Computed density and minimum direct gap for crystals that contain sodium

Below are density and minimum direct gap of 11 crystals that contain sodium, calculated with LAK using VASP. These results say nothing about whether each crystal can be synthesised, and a few of them exist only on paper.

```
crystal     structure  density (g/cm³)  minimum direct gap (eV)
Na2MgC2O6         R-3            2.804                     5.51
NaLaO2           R-3m            4.928                     4.96
Na2MoO4        spinel            3.715                     4.85
NaLaZr2O6       I-42m            5.270                     4.32
NaYbS2           R-3m            4.913                     3.98
Cs2NaInCl6      Fm-3m            3.517                     3.96
Na2WSnO6          R-3            6.281                     3.60
NaNbSe2      P6_3/mmc            5.391                     1.23
NaCuSe         P4/nmm            4.817                     0.87
Na2CaIN        P4/mmm            3.288                     0.57
NaLiSO           P3m1            1.989                     0.50
```

Na2WSnO6 tops the table in density with 6.281 g/cm³, while NaLiSO sits at the bottom with 1.989 g/cm³. There is no clear relation between the minimum direct gap and the density in this table.